### Calculated lattice parameter a and density of crystals of space group I-4

For each of 6 crystals of space group I-4, the table lists the lattice parameter a and density. These are computed values, obtained with PW91 as implemented in GPAW 26.7.0.

```
crystal,a (Å),density (g/cm³)
SiGeO4,5.0408,2.9
SnSiO4,5.3201,3.2
TiSiO4,5.6305,1.8
ZnHgSiS4,5.7696,4.3
ZnHgSiSe4,5.9975,5.4
ZnHgSiTe4,6.3866,5.7
```

Of the crystals in the table, ZnHgSiTe4 has the largest lattice parameter a (6.3866 Å) and SiGeO4 the smallest (5.0408 Å). On the whole, a larger lattice parameter a goes together with a higher density in this table. The tendency does not hold for TiSiO4 and SiGeO4. With 5.6305 Å against 5.0408 Å, TiSiO4 has the larger lattice parameter a, but with 1.8 g/cm³ against 2.9 g/cm³, its density is lower. The 3 crystals that contain oxygen have a mean lattice parameter a of 5.3305 Å. For the others, the mean is 6.0512 Å. The series ZnHgSiS4 5.7696 Å, ZnHgSiSe4 5.9975 Å, ZnHgSiTe4 6.3866 Å replaces one element by the next heavier member of its group each time. The lattice parameter a grows with every replacement.

Keep in mind that PW91 tends to give slightly larger volumes than measured. The densities are therefore slightly too low. Keep in mind that such calculations cannot tell us whether every one of these crystals can actually be made. Some are known only on paper.